# Computed bulk modulus, formation energy and heat capacity at 300 K for crystals that contain silver

Calculated values of bulk modulus, formation energy and heat capacity at 300 K for 17 crystals that contain silver are collected in the table. All calculations used PET-OMAD-S and were run in UPET.

```
crystal         structure  bulk modulus (GPa)  formation energy (eV/atom)  isobaric heat capacity at 300 K (J/(K·mol of atoms))
AlCuAg       half-Heusler               94.22                        0.11                                                    24
Al3Ag              P4/mmm               90.19                       -0.04                                                    24
AgRu3              P4/mmm              236.85                        0.37                                                    24
Al3Ag          Cu3Au type               90.93                        0.03                                                    24
ScAgSn       half-Heusler               79.76                       -0.51                                                    24
Mg4AgPd3Sb4         P-43m               77.80                       -0.54                                                    24
Al2CuAg             P-6m2              104.75                       -0.10                                                    24
AgInTe2             I-42d               40.11                       -0.21                                                    25
K2AgP                Cmcm               23.50                       -0.34                                                    25
LaAgSb2            P4/nmm               66.45                       -0.74                                                    25
MgZnAg2           Heusler               85.83                       -0.17                                                    25
Y2AgAu            Heusler               79.54                       -0.61                                                    25
Cs2InAgCl6          Fm-3m               31.81                       -1.44                                                    25
AgAu3          Cu3Au type              145.24                       -0.04                                                    25
NaAgCl2            P4/mmm               42.00                       -1.13                                                    26
InAg2Au             P-3m1              103.49                        0.02                                                    26
AgBr            rock salt               50.72                       -0.37                                                    26
```

Crystals with a higher bulk modulus tend to have a higher formation energy as well. The trend does not hold for LaAgSb2 relative to K2AgP. The bulk modulus is higher for LaAgSb2 (66.45 GPa) than for K2AgP (23.50 GPa), while the formation energy is lower for LaAgSb2 (-0.74 eV/atom) than for K2AgP (-0.34 eV/atom). The lowest bulk modulus, 23.50 GPa, belongs to K2AgP, and the highest, 236.85 GPa, to AgRu3.